The table lists density of states near the Fermi level, work function, mean nearest-neighbour distance and surface energy for 6 films with (0001) faces. I calculated every value with PBE, running the unnamed code.

\begin{tabular}{lrrrrrr}
\hline
crystal & crystal structure & film & DOS within 0.2 eV of the Fermi level (states/eV per atom) & work function (eV) & mean nearest-neighbour distance (Å) & surface energy (J/m²) \\
\hline
In3Ni2(0001) & P-3m1 & 21.5 Å & 0.4 & 4.15 & 2.66 & 0.992 \\
Al(0001) & P6\_3/mmc & 16.6 Å & 0.4 & 4.11 & 2.84 & 0.820 \\
Ti2O3(0001) & R-3c & 9.3 Å & 1.0 & 3.19 & 1.94 & 1.540 \\
Ti(0001) & P6/mmm & 9.3 Å & 1.1 & 3.35 & 2.65 & 1.869 \\
TaW3(0001) & R-3m & 3.7 Å & 1.2 & 4.09 & 2.52 & 3.296 \\
Ru3Mo(0001) & P6\_3/mmc & 6.4 Å & 1.2 & 4.83 & 2.61 & 2.506 \\
\hline
\end{tabular}

Where the density of states near the Fermi level is higher, the surface energy tends to be higher too.